Calculations with CP2K 2026.2 at the revPBE+D3(BJ) level furnish the density and minimum optical phonon frequency of the 11 crystals of space group P3m1 collected in the following table.

\begin{tabular}{lrr}
\hline
crystal & density (g/cm³) & min. optical phonon at Γ (cm⁻¹) \\
\hline
Si3Ge2PbC2 & 5.54 & 51.0 \\
ZnSiN2 & 4.87 & 165.1 \\
Zn2Hg2SeS3 & 6.39 & 17.4 \\
Si3Ge2SnC2 & 4.64 & 56.3 \\
Al3As2P & 3.40 & 66.5 \\
AlInAsP & 4.35 & 58.0 \\
Al2InP2N & 3.75 & 54.4 \\
CdHgTeSe & 6.85 & 11.7 \\
ZnSnN2 & 6.42 & 92.6 \\
LiBSe2 & 4.22 & 47.1 \\
ZnGeN2 & 5.93 & 121.7 \\
\hline
\end{tabular}

Within this table, the minimum optical phonon frequency and the density show no clear relation to one another. Those crystals that contain nitrogen, 4 in number, average 108.5 cm⁻¹ in minimum optical phonon frequency, whereas the rest average 44.0 cm⁻¹.